The table below gives the volume per atom and density of 7 elemental crystals, which I calculated with PBE+D3(BJ) in VASP 6.6.1.

```
crystal  structure  volume per atom (Å³)  density (g/cm³)
Ge           Pm-3m                 19.02             6.34
Al            I4mm                 15.79             2.84
Al            Amm2                 15.85             2.83
Cs             fcc                111.14             1.99
Tm             bcc                 31.93             8.79
Hf           Pm-3m                 23.81            12.45
Br          I4/mmm                 28.91             4.59
```

The volume per atom is largest for Cs and smallest for Al (I4mm). Sorting by volume per atom does not bring the density into any clear order. All densities here are the mean atomic mass in u divided by the volume per atom in Å³, multiplied by 1.6605 to obtain g/cm³.